This table gives calculated band gaps for 8 crystals that contain barium. The calculations used LDA and were run in Quantum ESPRESSO. Before the calculations, each structure was relaxed with PBE. The mean atomic mass is set by the formula alone, not by the calculations.

\begin{tabular}{lrrr}
\hline
crystal & structure & band gap (eV) & mean atomic mass (u) \\
\hline
Ba3ZrTi2O9 & Pmm2 & 2.057 & 49.5 \\
Cs2BaSi4 & Ima2 & 1.087 & 73.6 \\
BaSrAu4O8 & I-4 & 1.391 & 81.5 \\
Ba2IBrF2 & P4mm & 4.168 & 86.6 \\
BaPbSO & R3m & 1.804 & 98.1 \\
Ba3Mg2Zr3Sb10 & Amm2 & 0.000 & 108.4 \\
BaMgTe4 & P2\_1/c & 0.935 & 112.0 \\
Ba2CuTe3 & P-6 & 0.000 & 120.2 \\
\hline
\end{tabular}

Ordering the crystals by rising band gap puts them roughly in order of falling mean atomic mass. The tendency does not hold for Ba2IBrF2 and Cs2BaSi4. With 4.168 eV, Ba2IBrF2 has a larger band gap than Cs2BaSi4 (1.087 eV), while its mean atomic mass, 86.6 u, is higher than that of Cs2BaSi4 (73.6 u).